For 7 crystals that contain platinum, the minimum direct gaps were calculated with LDA (VWN), using FLEUR. The results are gathered in the table below. Before these calculations, the structures had been relaxed with another method, r2SCAN+D3(BJ). The mean atomic mass follows from the formula alone, so it is not among the calculated results.

```json
[
  {"crystal": "PtSnSe4 (P2/m)", "minimum direct gap (eV)": 0.577, "mean atomic mass (u)": 104.9},
  {"crystal": "HfPtSe2S2 (P3m1)", "minimum direct gap (eV)": 1.113, "mean atomic mass (u)": 99.3},
  {"crystal": "PtSnSe2S2 (P2/m)", "minimum direct gap (eV)": 1.000, "mean atomic mass (u)": 89.3},
  {"crystal": "ZrPtSe2S2 (Pm)", "minimum direct gap (eV)": 0.617, "mean atomic mass (u)": 84.7},
  {"crystal": "HfPtS4 (P3m1)", "minimum direct gap (eV)": 1.334, "mean atomic mass (u)": 83.6},
  {"crystal": "PtO2 (CdI2 type)", "minimum direct gap (eV)": 1.878, "mean atomic mass (u)": 75.7},
  {"crystal": "PtSnS4 (C2/m)", "minimum direct gap (eV)": 1.237, "mean atomic mass (u)": 73.7}
]
```

If we compare the mean atomic mass with the minimum direct gap, we see a general tendency for a higher mean atomic mass to come with a smaller minimum direct gap. The tendency is not without exceptions. Compare HfPtSe2S2 with ZrPtSe2S2: the mean atomic mass of HfPtSe2S2, 99.3 u, is higher than the 84.7 u of ZrPtSe2S2, and yet the minimum direct gap of HfPtSe2S2, 1.113 eV, is larger than that of ZrPtSe2S2, 0.617 eV. The mean minimum direct gap is 0.827 eV for the 4 crystals that contain selenium, and 1.483 eV for those that do not. The mean atomic mass is almost the same for ZrPtSe2S2 and HfPtS4, at 84.7 u and 83.6 u. Their minimum direct gaps, 0.617 eV and 1.334 eV, differ clearly. The minimum direct gap ranges from 0.577 eV for PtSnSe4 to 1.878 eV for PtO2.